Calculated values of energy above the bulk and layer spacing for sheets that contain phosphorus

Here I collect 11 sheets that contain phosphorus and give their energy above the bulk and layer spacing, each calculated with PBE+D3(BJ) using VASP.

```
crystal        form  energy above the bulk (J/m²)  layer spacing (Å)
Ga3P3H2    2 layers                          0.36              10.70
CaNiPI     3 layers                          0.40               7.33
InPN2      2 layers                          0.39               7.20
CuSbPCl    3 layers                          0.86               6.99
SiP        2 layers                          0.38               6.64
WPBr       3 layers                          1.21               6.18
MoPBr      4 layers                          1.12               6.17
ZrHfP2Cl2  2 layers                          0.40               5.98
ZrPCl      2 layers                          0.39               5.97
SbP        3 layers                          0.78               5.28
P2S3       2 layers                          0.32               4.78
```

As far as this table goes, the layer spacing does not follow the energy above the bulk in any recognisable way. The energy above the bulk ranges from 0.32 J/m² for P2S3 to 1.21 J/m² for WPBr.